# Table of mean nearest-neighbour distance and minimum optical phonon frequency for crystals that contain silicon

I computed the mean nearest-neighbour distance and minimum optical phonon frequency of 8 crystals that contain silicon at the PET-MAD-S 1.6 level with UPET, and the table below summarizes the values.

| crystal | structure | mean nearest-neighbour distance (Å) | min. optical phonon at Γ (cm⁻¹) |
|---|---|---|---|
| ZnSiN2 | P-6m2 | 1.807 | -187.21 |
| WSiSn2O8 | R3m | 1.750 | -117.61 |
| Si3GeSn2P8 | Pm | 2.303 | -111.79 |
| Si5Ge5Sn2C2 | R3m | 2.254 | 38.93 |
| Si3Ge3Sn2C2 | R3m | 2.202 | 43.76 |
| MgSiAs2 | Pna2_1 | 2.414 | 65.68 |
| TaWSi2Ge2 | C2/m | 2.684 | 136.37 |
| ScZr3Si4 | Imm2 | 2.586 | 155.05 |

The smallest mean nearest-neighbour distance in this set is that of WSiSn2O8 (1.750 Å), and the largest is that of TaWSi2Ge2 (2.684 Å). As a rule, though with some exceptions, I find a larger mean nearest-neighbour distance for crystals whose minimum optical phonon frequency is higher. For Si3Ge3Sn2C2 and Si3GeSn2P8, the trend is reversed: Si3Ge3Sn2C2 has the higher minimum optical phonon frequency of the two (43.76 cm⁻¹ and -111.79 cm⁻¹), but the mean nearest-neighbour distance of Si3Ge3Sn2C2 (2.202 Å) is smaller than that of Si3GeSn2P8 (2.303 Å).

In this table I list negative frequencies for imaginary modes. An imaginary frequency shows that the structure is not stable in this form. Whether all of these crystals can be prepared is not something these calculations show. Several exist only as hypothetical structures.